Given below are mean nearest-neighbour distance, surface energy and minimum direct gap of 10 films that contain nitrogen, as calculated with HSE06 using VASP 6.6.1.

| crystal | crystal structure | film | mean nearest-neighbour distance (Å) | surface energy (J/m²) | minimum direct gap (eV) |
|---|---|---|---|---|---|
| ScBN2(11-20) | P3m1 | 9.1 Å | 1.599 | -2.167 | 1.77 |
| GaBN2(11-20) | P3m1 | 5.7 Å | 1.550 | 0.110 | 3.16 |
| Mg3BN3(110) | P4/mmm | 4.4 Å | 1.743 | 0.774 | 2.39 |
| TaNO(100) | P2_1/c | 4.9 Å | 1.948 | 1.224 | 2.29 |
| AlBPN(11-20) | P3m1 | 4.7 Å | 1.678 | 1.486 | 2.43 |
| AlBN2(11-20) | R3m | 4.3 Å | 1.566 | 1.743 | 2.34 |
| InAlN2(010) | Pna2_1 | 6.6 Å | 1.890 | 1.862 | 2.44 |
| SiGeN2O(010) | Cc | 8.5 Å | 1.673 | 1.985 | 3.91 |
| ScGaN2(10-10) | R-3m | 4.5 Å | 1.922 | 2.362 | 0.80 |
| SiN2(110) | Pa-3 | 9.4 Å | 1.583 | 4.790 | 2.13 |

No clear relation between the minimum direct gap and the mean nearest-neighbour distance is seen in this table. The largest mean nearest-neighbour distance is found for TaNO(100) (1.948 Å), the smallest for GaBN2(11-20) (1.550 Å).